Densities of states near the Fermi level of crystals of space group P4/nmm

Below are densities of states near the Fermi level for 7 crystals of space group P4/nmm. These are calculated values, obtained with LDA in GPAW 26.7.0. Structures were taken from an earlier relaxation with r2SCAN+rVV10. Mean atomic masses are given from the formula and are not calculation results.

| crystal | DOS within 0.2 eV of the Fermi level (states/eV per atom) | mean atomic mass (u) |
|---|---|---|
| Cd2SeS | 0.218 | 84 |
| CuSe | 0.679 | 71 |
| CuO | 0.474 | 40 |
| SnO | 0.052 | 67 |
| MgCdO2 | 0.121 | 42 |
| NiSe | 1.293 | 69 |
| Cd2TeSe | 0.371 | 108 |

We find no clear trend of the mean atomic mass with the density of states near the Fermi level in this set. Of all crystals listed, NiSe has the highest density of states near the Fermi level (1.293 states/eV per atom) and SnO the lowest (0.052 states/eV per atom). The mean density of states near the Fermi level is 0.640 states/eV per atom for crystals that contain selenium, of which there are 4. For the rest it is 0.216 states/eV per atom.